Here you will find calculated values of the effective electron mass, band gap and effective hole mass for 7 crystals that contain sulfur. The calculations were done with rev-vdW-DF2 in VASP 6.6.1. All crystal structures in this set come from an earlier relaxation with r2SCAN+D3(BJ). The mean atomic mass depends only on the formula and is listed for reference, not as a calculated result.

| crystal | structure | electron mass (mₑ) | band gap (eV) | mean atomic mass (u) | hole mass (mₑ) |
|---|---|---|---|---|---|
| ZrHfTiS6 | R3 | 0.65 | 0.49 | 56.66 | 0.653 |
| Ga4SeS3 | Cm | 0.17 | 1.29 | 56.76 | 0.360 |
| Sn3SeS5 | R3 | 0.40 | 1.20 | 66.16 | 1.062 |
| SiSnSe3S | P3m1 | 0.35 | 0.31 | 69.29 | 0.482 |
| In2SeS | R3m | 0.10 | 0.48 | 85.17 | 0.174 |
| Hf3SeS5 | R3 | 0.57 | 0.92 | 86.08 | 0.729 |
| Sn3Se5S | Cm | 0.32 | 0.60 | 87.01 | 0.427 |

As a general tendency, the effective electron mass is larger where the effective hole mass is larger. Not every pair follows the trend. Sn3SeS5, whose effective hole mass is larger than that of ZrHfTiS6 (1.062 mₑ versus 0.653 mₑ), has an effective electron mass of 0.40 mₑ, which is smaller than the 0.65 mₑ found for ZrHfTiS6. The effective hole mass ranges from 0.174 mₑ for In2SeS to 1.062 mₑ for Sn3SeS5.